Calculated values of maximum gap near the Fermi level and change in volume per atom for yttrium-doped crystals

The table reports maximum gap near the Fermi level and change in volume per atom for 18 yttrium-doped crystals. These values were not measured but calculated, with PBEsol in VASP 6.6.1.

| crystal | crystal structure | defect | max. gap near the Fermi level (eV) | change in volume (%) |
|---|---|---|---|---|
| SrH2 | fluorite | Y-doped, cell of 48 atoms | 0.293 | -2.61 |
| HfFe2MoSb2 | R3m | Y-doped, cell of 24 atoms | 0.303 | 1.62 |
| ZrSe2 | Pca2_1 | Y-doped, cell of 24 atoms | 0.567 | 1.59 |
| Ba2TiPbO6 | Fm-3m | Y-doped, cell of 30 atoms | 1.058 | 0.41 |
| MgZnO2 | P3m1 | Y-doped, −1.5% biaxial strain in the (0001) plane, cell of 36 atoms | 1.563 | 1.96 |
| LuScB2S6 | R-3 | Y-doped, cell of 40 atoms | 1.574 | 0.60 |
| LaCuO2 | R-3m | Y-doped, cell of 32 atoms | 2.362 | -1.89 |
| Ga2O3 | R-3c | Y-doped, cell of 40 atoms | 2.649 | 2.78 |
| SrC2S2N2 | C2/c | Y-doped, cell of 28 atoms | 2.966 | -4.33 |
| La2AlGaO6 | I4/m | Y-doped, cell of 40 atoms | 3.472 | -0.81 |
| KLaO2 | R-3m | Y-doped, cell of 28 atoms | 3.747 | -1.94 |
| ZrO2 | P2_1/c | Y-doped, cell of 24 atoms | 3.779 | 2.40 |
| Sr2ZrHfO6 | I4/m | Y-doped, cell of 30 atoms | 4.049 | -1.07 |
| Sc2O3 | R-3c | Y-doped, cell of 40 atoms | 4.181 | 1.33 |
| Zr3HfO8 | Amm2 | Y-doped, cell of 24 atoms | 4.192 | 2.06 |
| MgO | rock salt | Y-doped, cell of 54 atoms | 4.341 | 4.09 |
| Sc2Si2O7 | C2/m | Y-doped, cell of 33 atoms | 4.508 | 1.50 |
| LaB3O6 | C2/c | Y-doped, cell of 40 atoms | 5.019 | -2.03 |

- For the crystals considered here, change in volume per atom and maximum gap near the Fermi level vary largely independently of each other.
- For the remaining crystals the mean maximum gap near the Fermi level is 1.141 eV, whereas for the 13 crystals that contain oxygen it is 3.455 eV.
- The maximum gap near the Fermi level is largest for Y-doped LaB3O6 (5.019 eV) and smallest for Y-doped SrH2 (0.293 eV).